The formation energy, density and mean nearest-neighbour distance of 13 crystals that contain tungsten were calculated with UPET at the PET-OMAD-S level and are collected in the table. Note on the columns: the mean atomic mass is taken from the formula, not calculated.

```json
[
  {"crystal": "TaAl7Rh3W (P312)", "mean atomic mass (u)": 71.87, "formation energy (eV/atom)": -0.38, "density (g/cm³)": 8.063, "mean nearest-neighbour distance (Å)": 2.67},
  {"crystal": "NbW3 (Cu3Au type)", "mean atomic mass (u)": 161.11, "formation energy (eV/atom)": 0.50, "density (g/cm³)": 16.215, "mean nearest-neighbour distance (Å)": 2.86},
  {"crystal": "TaWC2 (Imma)", "mean atomic mass (u)": 97.20, "formation energy (eV/atom)": -0.24, "density (g/cm³)": 15.227, "mean nearest-neighbour distance (Å)": 2.19},
  {"crystal": "W3Mo5N8 (P-3m1)", "mean atomic mass (u)": 71.46, "formation energy (eV/atom)": -0.55, "density (g/cm³)": 11.980, "mean nearest-neighbour distance (Å)": 2.15},
  {"crystal": "WMo4 (Fmmm)", "mean atomic mass (u)": 113.53, "formation energy (eV/atom)": 0.00, "density (g/cm³)": 12.232, "mean nearest-neighbour distance (Å)": 2.71},
  {"crystal": "ZrWN2 (R-3m)", "mean atomic mass (u)": 75.77, "formation energy (eV/atom)": -1.00, "density (g/cm³)": 11.709, "mean nearest-neighbour distance (Å)": 2.19},
  {"crystal": "MgZn3W4N8 (C2/m)", "mean atomic mass (u)": 66.74, "formation energy (eV/atom)": -0.60, "density (g/cm³)": 11.355, "mean nearest-neighbour distance (Å)": 2.13},
  {"crystal": "WMo2N3 (Cmc2_1)", "mean atomic mass (u)": 69.63, "formation energy (eV/atom)": -0.55, "density (g/cm³)": 11.745, "mean nearest-neighbour distance (Å)": 2.16},
  {"crystal": "Ta2PtW (Ama2)", "mean atomic mass (u)": 185.20, "formation energy (eV/atom)": -0.30, "density (g/cm³)": 18.744, "mean nearest-neighbour distance (Å)": 2.61},
  {"crystal": "ZrW2MoN4 (P3m1)", "mean atomic mass (u)": 76.36, "formation energy (eV/atom)": -0.72, "density (g/cm³)": 12.216, "mean nearest-neighbour distance (Å)": 2.17},
  {"crystal": "WMo5 (P2/m)", "mean atomic mass (u)": 110.60, "formation energy (eV/atom)": 0.00, "density (g/cm³)": 11.926, "mean nearest-neighbour distance (Å)": 2.71},
  {"crystal": "TaW2Si6 (Fmmm)", "mean atomic mass (u)": 79.68, "formation energy (eV/atom)": -0.46, "density (g/cm³)": 9.658, "mean nearest-neighbour distance (Å)": 2.62},
  {"crystal": "WC (rock salt)", "mean atomic mass (u)": 97.93, "formation energy (eV/atom)": 0.22, "density (g/cm³)": 15.817, "mean nearest-neighbour distance (Å)": 2.17}
]
```

Of these crystals, NbW3 has the largest mean nearest-neighbour distance, at 2.86 Å, whilst MgZn3W4N8 has the smallest mean nearest-neighbour distance, at 2.13 Å. In most cases a crystal with a larger mean nearest-neighbour distance also has a higher mean atomic mass.

Compare TaAl7Rh3W and WC: 2.67 Å against 2.17 Å for the mean nearest-neighbour distance, but 71.87 u against 97.93 u for the mean atomic mass, so the mean atomic mass of TaAl7Rh3W is lower despite its larger mean nearest-neighbour distance. The tendency also fails for WMo5 and Ta2PtW, where WMo5 has the larger mean nearest-neighbour distance, at 2.71 Å against 2.61 Å, while its mean atomic mass of 110.60 u is lower than the 185.20 u of Ta2PtW. Although their mean nearest-neighbour distances are close, at 2.61 Å for Ta2PtW and 2.62 Å for TaW2Si6, the mean atomic masses differ clearly: 185.20 u against 79.68 u.

Whether each of these crystals can actually be made is not something these calculations show. Some exist only on paper.